I ran LAK calculations in VASP 6.6.1 on 13 crystals of two elements to get their Fermi velocity and density of states near the Fermi level. The table gives the results. The crystal structures were relaxed beforehand with PBEsol, not with the method used here. Mean atomic masses follow from the formulas and are given here only for comparison.

\begin{tabular}{lrrrr}
\hline
crystal & structure & mean atomic mass (u) & mean Fermi velocity (×10⁵ m/s) & DOS within 0.2 eV of the Fermi level (states/eV per atom) \\
\hline
ZrNb3 & Cmmm & 92.49 & 3.8 & 1.44 \\
NbCu & R-3m & 78.23 & 5.9 & 0.81 \\
CoGe & zinc blende & 65.78 & 5.4 & 0.55 \\
CoNi & CsCl type & 58.81 & 4.1 & 0.98 \\
TiGa3 & I4/mmm & 64.26 & 6.3 & 0.31 \\
NiSb & NiAs type & 90.23 & 7.6 & 0.41 \\
Pd2Pt & P-3m1 & 135.97 & 3.2 & 1.76 \\
Co3Ru & R-3m & 69.47 & 4.5 & 0.69 \\
IrO2 & fluorite & 74.74 & 4.7 & 0.45 \\
AgS & C2/c & 69.97 & 5.9 & 0.36 \\
AlW & Cmcm & 105.41 & 4.2 & 0.54 \\
GeSn & NiAs type & 95.67 & 11.1 & 0.50 \\
FePd3 & C2/m & 93.78 & 4.2 & 0.69 \\
\hline
\end{tabular}

Pd2Pt has the highest density of states near the Fermi level in the table, 1.76 states/eV per atom, and TiGa3 the lowest, 0.31 states/eV per atom. There is a tendency for the Fermi velocity to be lower in crystals whose density of states near the Fermi level is higher, but it does not hold for every pair. Compare NbCu with AlW: the first has the higher density of states near the Fermi level (0.81 states/eV per atom against 0.54 states/eV per atom) and still the higher Fermi velocity (5.9 ×10⁵ m/s against 4.2 ×10⁵ m/s).